# Crystals that contain titanium: computed maximum zone-centre phonon frequency without LO shift, formation energy and mean nearest-neighbour distance

Below you will find maximum zone-centre phonon frequency without LO shift, formation energy and mean nearest-neighbour distance of 9 crystals that contain titanium. The numbers come from PET-OMat-S calculations run in UPET.

| crystal | max. phonon at Γ, no LO shift (cm⁻¹) | formation energy (eV/atom) | mean nearest-neighbour distance (Å) |
|---|---|---|---|
| Ti2W2Si3Ge (Pmm2) | 409.84 | -0.254 | 2.6213 |
| TiMnB (Fmmm) | 660.64 | -0.459 | 2.2440 |
| Ti2VMo2N5 (I4mm) | 650.06 | -0.999 | 2.0913 |
| Ti3CrCN3 (Cm) | 683.40 | -1.249 | 2.0738 |
| TiTaC2 (P4/mmm) | 621.94 | -0.825 | 2.2026 |
| Hf4TiNbN6 (P3m1) | 539.65 | -1.663 | 2.2279 |
| HfTiWN3 (Imm2) | 624.62 | -1.185 | 2.1496 |
| Ti2AlCu (P4mm) | 285.97 | -0.242 | 2.6715 |
| TiAlMo (P3m1) | 308.60 | 0.015 | 2.7997 |

The highest formation energy in the table belongs to TiAlMo, at 0.015 eV/atom, and the lowest to Hf4TiNbN6, at -1.663 eV/atom. Sorting by formation energy mostly sorts by mean nearest-neighbour distance as well: crystals with a higher formation energy generally show a larger mean nearest-neighbour distance.

Ti2VMo2N5 and Hf4TiNbN6 are a case where it does not hold. Ti2VMo2N5 has -0.999 eV/atom for formation energy and Hf4TiNbN6 has -1.663 eV/atom, yet the mean nearest-neighbour distance of Ti2VMo2N5 is smaller, at 2.0913 Å against 2.2279 Å. Taking the 4 crystals that contain nitrogen as one group, their mean formation energy is -1.274 eV/atom, while the rest of the table averages -0.353 eV/atom.